Table of mean nearest-neighbour distance, formation energy and density for crystals of space group P-3m1

For 11 crystals of space group P-3m1, I calculated the mean nearest-neighbour distance, formation energy and density with r2SCAN+D3(BJ) in VASP. The results are in the table below.

| crystal | mean nearest-neighbour distance (Å) | formation energy (eV/atom) | density (g/cm³) |
|---|---|---|---|
| As4SeS | 2.5281 | −0.0244 | 5.274 |
| Sb4SeS | 2.8363 | −0.1021 | 6.088 |
| Bi4SeS | 2.9641 | −0.1862 | 8.746 |
| PtAs2 | 2.5192 | −0.2189 | 10.518 |
| SbS | 2.7338 | −0.2358 | 5.005 |
| Ga4TeSe3 | 2.4697 | −0.5895 | 5.148 |
| HfSnS4 | 2.5508 | −1.2374 | 5.218 |
| ZrHfTe2Se2 | 2.7836 | −1.2727 | 6.771 |
| ZnCd2Cl6 | 2.5830 | −1.3571 | 3.970 |
| Zr3SnS8 | 2.5685 | −1.4945 | 3.922 |
| Cs2RbI3 | 3.8820 | −1.9550 | 4.410 |

As far as this table shows, the mean nearest-neighbour distance gives no clear indication of the formation energy. Although the mean nearest-neighbour distance of SbS and that of ZrHfTe2Se2 are almost equal, at 2.7338 Å and 2.7836 Å, their formation energy differs clearly: −0.2358 eV/atom against −1.2727 eV/atom.